# Notes on shear modulus and maximum zone-centre phonon frequency without LO shift in crystals that contain nickel

Table of shear modulus and maximum zone-centre phonon frequency without LO shift, calculated with PET-OMat-S in UPET 0.3.1, covering 13 crystals that contain nickel. Unlike the other columns, the mean atomic mass follows from the formula alone.

| crystal | shear modulus (GPa) | mean atomic mass (u) | max. phonon at Γ, no LO shift (cm⁻¹) |
|---|---|---|---|
| Ni6PdPt (Pmm2) | 63 | 81.71 | 257 |
| TaNbNiMo3 (Cmm2) | 68 | 103.40 | 245 |
| Fe3Ni4Pt (Pmmm) | 82 | 74.67 | 279 |
| FeCo3Ni (Cm) | 76 | 58.27 | 266 |
| NaSmNi4Si2 (P-6m2) | 33 | 58.04 | 378 |
| FeCoNiPt (Pmmm) | 96 | 92.14 | 239 |
| TiNiSi4 (F222) | 39 | 36.48 | 438 |
| Fe3Co2Ni (Cmmm) | 56 | 57.35 | 273 |
| Ni2PtIrSi4 (Pm) | 84 | 77.13 | 406 |
| MnFe2Ni3 (Pmmm) | 63 | 57.12 | 277 |
| Mn3FeNi3Pt (P-4m2) | 72 | 73.98 | 260 |
| Fe2CoNi3 (C2) | 78 | 57.78 | 283 |
| FeNiSi2 (P2_1) | 110 | 42.68 | 446 |

There is a general tendency here for a higher maximum zone-centre phonon frequency without LO shift to go with a lower mean atomic mass. The trend fails for Ni2PtIrSi4 and Fe3Co2Ni. Although the maximum zone-centre phonon frequency without LO shift of Ni2PtIrSi4 is higher (406 cm⁻¹, against 273 cm⁻¹), its mean atomic mass is higher, at 77.13 u against 57.35 u.